Calculated values of minimum direct gap and effective hole mass for crystals of space group Cm

Using PBEsol in VASP 6.6.1, we calculate the minimum direct gap and effective hole mass for each of 14 crystals of space group Cm. The table shows the values. The crystal structures come from an earlier relaxation with PBE.

| crystal | minimum direct gap (eV) | hole mass (mₑ) |
|---|---|---|
| Si11Ge | 0.9 | 0.2 |
| Al4SbAsP2 | 0.8 | 0.2 |
| AlGa4InN6 | 1.5 | 0.4 |
| Tl3AsSe2S | 0.9 | 0.4 |
| Si2SnC3 | 1.2 | 0.4 |
| Al2Ga3InN6 | 1.6 | 0.6 |
| Zn2GaIn3O8 | 0.7 | 0.8 |
| Sc3AlGa2N6 | 2.4 | 0.8 |
| ZrTi5N4O6 | 1.6 | 0.9 |
| ZnCdSn2O4 | 1.2 | 0.9 |
| Sc3Zn2GaO8 | 2.5 | 1.2 |
| YAlGa4N6 | 2.1 | 1.5 |
| NaZr2HO5 | 3.2 | 1.6 |
| Li4SiGeS6 | 2.4 | 1.8 |

We see effective hole mass and minimum direct gap move together in most rows: a crystal with a larger effective hole mass usually has a larger minimum direct gap. Zn2GaIn3O8 and AlGa4InN6 go against this tendency: Zn2GaIn3O8 has the larger effective hole mass (0.8 mₑ against 0.4 mₑ), yet its minimum direct gap is smaller, 0.7 eV against 1.5 eV.